# Volume per atom, density and minimum direct gap, crystals with the rock-salt structure

The volume per atom, density and minimum direct gap of 13 crystals with the rock-salt structure were calculated with SCAN, using VASP, and are given in the table.

| crystal | volume per atom (Å³) | density (g/cm³) | minimum direct gap (eV) |
|---|---|---|---|
| LiBr | 20.20 | 3.57 | 6.000 |
| MgO | 9.16 | 3.65 | 5.753 |
| YN | 14.62 | 5.84 | 1.002 |
| RbCl | 35.58 | 2.82 | 5.552 |
| AgBr | 23.91 | 6.52 | 3.144 |
| MgS | 17.42 | 2.69 | 4.710 |
| LiCl | 16.25 | 2.17 | 7.594 |
| KCl | 30.68 | 2.02 | 5.830 |
| NaBr | 25.67 | 3.33 | 5.038 |
| AgI | 28.29 | 6.89 | 2.929 |
| CsBr | 48.32 | 3.66 | 4.863 |
| MgSe | 20.29 | 4.23 | 3.436 |
| RbBr | 40.90 | 3.36 | 4.870 |

CsBr has the largest volume per atom at 48.32 Å³. MgO has the smallest volume per atom at 9.16 Å³. Between volume per atom and density the table shows no evident link. Density equals mean atomic mass over volume per atom, times 1.6605 to convert from u/Å³ to g/cm³. Mean volume per atom: 15.62 Å³ for the 3 crystals that contain magnesium, 28.44 Å³ for the others. Replacing one element by the next of its group, going down, raises volume per atom each time: MgO 9.16 Å³, MgS 17.42 Å³, MgSe 20.29 Å³.